### Calculated mean nearest-neighbour distance and formation energy of crystals that contain indium

For 14 crystals that contain indium, the mean nearest-neighbour distance and formation energy were calculated with LDA using Quantum ESPRESSO 7.5, and the results are given below.

| crystal | structure | mean nearest-neighbour distance (Å) | formation energy (eV/atom) |
|---|---|---|---|
| ScGaIn2O6 | R3 | 2.020 | -2.45 |
| ScGa2InO6 | P-6m2 | 1.955 | -2.57 |
| InAuPd2 | P-3m1 | 2.708 | -0.22 |
| Sc2AlInO6 | R3 | 1.960 | -3.25 |
| Al2InAsN2 | I-4m2 | 2.059 | -0.55 |
| Sc2AlInN4 | R-3m | 2.169 | -1.48 |
| GaInO3 | R3c | 1.961 | -2.03 |
| YMg4In | F-43m | 3.070 | -0.01 |
| Sc2AlInN4 | Pmm2 | 2.149 | -1.45 |
| In3As2P | P3m1 | 2.565 | -0.20 |
| GaIn3As4 | P-43m | 2.510 | -0.22 |
| Ga5InSbP5 | P3m1 | 2.372 | -0.26 |
| Al3In | Cu3Au type | 2.952 | 0.13 |
| Al5InPN5 | P3m1 | 1.940 | -1.27 |

Of all entries, YMg4In has the largest mean nearest-neighbour distance, 3.070 Å, and Al5InPN5 the smallest, 1.940 Å. As a tendency, the formation energy grows with the mean nearest-neighbour distance across these crystals.

Compare ScGaIn2O6 and Al5InPN5: the mean nearest-neighbour distance is 2.020 Å for ScGaIn2O6 and 1.940 Å for Al5InPN5, yet the formation energy of ScGaIn2O6, -2.45 eV/atom, is lower than that of Al5InPN5, -1.27 eV/atom. Likewise, Sc2AlInN4 (R-3m) has a larger mean nearest-neighbour distance than Al2InAsN2, with 2.169 Å against 2.059 Å, and yet the formation energy of Sc2AlInN4 (R-3m), at -1.48 eV/atom, is lower than the value of -0.55 eV/atom for Al2InAsN2. Almost the same mean nearest-neighbour distance (1.960 Å for Sc2AlInO6, 1.940 Å for Al5InPN5) goes with a clearly different formation energy (-3.25 eV/atom against -1.27 eV/atom). Some of these crystals exist only on paper, and calculations of this kind do not establish whether all of them can be made.